**Table of densities: crystals of space group Cmc2_1**

r2SCAN calculations in the unnamed code gave the densities listed here for 11 crystals of space group Cmc2_1. No calculation is needed for the mean atomic mass: the formula gives it.

| crystal | mean atomic mass (u) | density (g/cm³) |
|---|---|---|
| TaNbN2 | 75.47 | 11.59 |
| VMo2N3 | 47.48 | 8.27 |
| In3AsN2 | 74.57 | 6.53 |
| AlIn2N3 | 49.77 | 6.08 |
| Ag2SiSe3 | 80.12 | 5.38 |
| Ge2Sb2O | 80.96 | 5.22 |
| MgZn2O3 | 33.84 | 4.76 |
| BaMgF4 | 39.60 | 4.54 |
| Si3SnC2 | 37.83 | 4.47 |
| Ga2BP3 | 40.53 | 3.97 |
| Li2GeO3 | 22.42 | 3.53 |

- Where the mean atomic mass is higher, the density tends to be higher too.
- The trend fails for Ge2Sb2O against VMo2N3. With the higher mean atomic mass (80.96 u against 47.48 u), Ge2Sb2O has the lower density (5.22 g/cm³ against 8.27 g/cm³).
- Ge2Sb2O has heavier atoms than VMo2N3, yet is less dense. The reason is the room they take up, 25.8 Å³ per atom against 9.5 Å³.
- The same holds for Ga2BP3 relative to MgZn2O3: with 40.53 u against 33.84 u, Ga2BP3 has the higher mean atomic mass, and its density is nevertheless lower, at 3.97 g/cm³ against 4.76 g/cm³.
- The lower density of Ga2BP3 comes from its larger volume per atom, 16.9 Å³ against 11.8 Å³ for MgZn2O3. This outweighs its heavier atoms.
- The 4 crystals that contain nitrogen average 8.12 g/cm³ in density, the others 4.55 g/cm³.